In this section we look at 9 point defects in crystals that contain sulfur, whose distance to the site's neighbours, density of states near the Fermi level, substitution energy and change in volume per atom were calculated with r2SCAN+D3(BJ) in the unnamed code and are given in the table below.

```json
[
  {"crystal": "VPt3S8", "crystal structure": "P-3m1", "defect": "Bi-doped, cell of 36 atoms", "mean distance to neighbours (Å)": 2.64, "DOS within 0.4 eV of the Fermi level (states/eV per atom)": 0.30, "substitution energy (eV)": 1.59, "change in volume (%)": 3.8},
  {"crystal": "NbS2", "crystal structure": "CdI2 type", "defect": "V-doped, cell of 27 atoms", "mean distance to neighbours (Å)": 2.44, "DOS within 0.4 eV of the Fermi level (states/eV per atom)": 0.44, "substitution energy (eV)": 0.20, "change in volume (%)": 0.0},
  {"crystal": "TaMoSe2S2", "crystal structure": "P-6m2", "defect": "As-doped, cell of 24 atoms", "mean distance to neighbours (Å)": 2.57, "DOS within 0.4 eV of the Fermi level (states/eV per atom)": 0.36, "substitution energy (eV)": 2.44, "change in volume (%)": 0.7},
  {"crystal": "PtTeS", "crystal structure": "P-3m1", "defect": "Bi-doped, cell of 24 atoms", "mean distance to neighbours (Å)": 2.76, "DOS within 0.4 eV of the Fermi level (states/eV per atom)": 0.40, "substitution energy (eV)": 0.18, "change in volume (%)": 0.4},
  {"crystal": "TiPdMoS6", "crystal structure": "Cm", "defect": "Se-doped, cell of 27 atoms", "mean distance to neighbours (Å)": 2.63, "DOS within 0.4 eV of the Fermi level (states/eV per atom)": 0.21, "substitution energy (eV)": 0.27, "change in volume (%)": 0.8},
  {"crystal": "Pt3SnSe6S2", "crystal structure": "P3m1", "defect": "P-doped, cell of 48 atoms", "mean distance to neighbours (Å)": 2.39, "DOS within 0.4 eV of the Fermi level (states/eV per atom)": 0.14, "substitution energy (eV)": 0.55, "change in volume (%)": -1.1},
  {"crystal": "NbWSeS3", "crystal structure": "Cm", "defect": "Te-doped, cell of 24 atoms", "mean distance to neighbours (Å)": 2.75, "DOS within 0.4 eV of the Fermi level (states/eV per atom)": 0.40, "substitution energy (eV)": 0.92, "change in volume (%)": 1.5},
  {"crystal": "ReW3SeS7", "crystal structure": "P3m1", "defect": "F-doped, cell of 36 atoms", "mean distance to neighbours (Å)": 2.28, "DOS within 0.4 eV of the Fermi level (states/eV per atom)": 0.30, "substitution energy (eV)": 0.06, "change in volume (%)": -1.2},
  {"crystal": "NbMoS4", "crystal structure": "Cm", "defect": "P-doped, cell of 36 atoms", "mean distance to neighbours (Å)": 2.42, "DOS within 0.4 eV of the Fermi level (states/eV per atom)": 0.49, "substitution energy (eV)": 2.02, "change in volume (%)": -0.3}
]
```

In the table, Bi-doped VPt3S8 has the largest change in volume per atom and F-doped ReW3SeS7 the smallest, with values of 3.8 % and −1.2 % respectively. The table suggests that the distance to the site's neighbours generally follows the change in volume per atom: crystals whose change in volume per atom is larger mostly have a distance to the site's neighbours that is larger too. Bi-doped VPt3S8 is one case that doesn't fit. Its change in volume per atom of 3.8 % is larger than the 0.4 % of Bi-doped PtTeS. Its distance to the site's neighbours of 2.64 Å is smaller than the 2.76 Å of Bi-doped PtTeS.

We treat the defects as neutral, with energies that refer to exchanging atoms with the pure elements.